### Crystals of three elements: band gap, effective hole mass and effective electron mass

The table lists the band gap, effective hole mass and effective electron mass of 7 crystals of three elements, calculated with PBE in GPAW with local orbitals. The crystal structures were relaxed beforehand with PBEsol. No calculation lies behind the mean atomic mass. The formula fixes it.

```
crystal	band gap (eV)	hole mass (mₑ)	mean atomic mass (u)	electron mass (mₑ)
ZrCoSb (half-Heusler)	1.1	1.232	90.64	1.7
AgSbF4 (Cmmm)	1.3	1.023	50.94	0.9
AgPN2 (I-42d)	2.1	1.253	41.71	0.6
ZnBeS2 (P-4m2)	3.2	0.433	34.63	0.4
NaBiTe2 (R3m)	0.9	0.287	121.79	0.4
In4SeS3 (Pm)	0.7	0.324	79.30	0.2
MgZn5O6 (Cm)	1.1	0.615	37.27	0.2
```

Crystals with a larger band gap mostly have a lower mean atomic mass. Compare AgSbF4 with MgZn5O6: band gap 1.3 eV against 1.1 eV, mean atomic mass 50.94 u against 37.27 u. The band gap of AgSbF4 is larger, yet its mean atomic mass is higher. Of all entries, ZnBeS2 has the largest band gap, at 3.2 eV, and In4SeS3 the smallest, at 0.7 eV.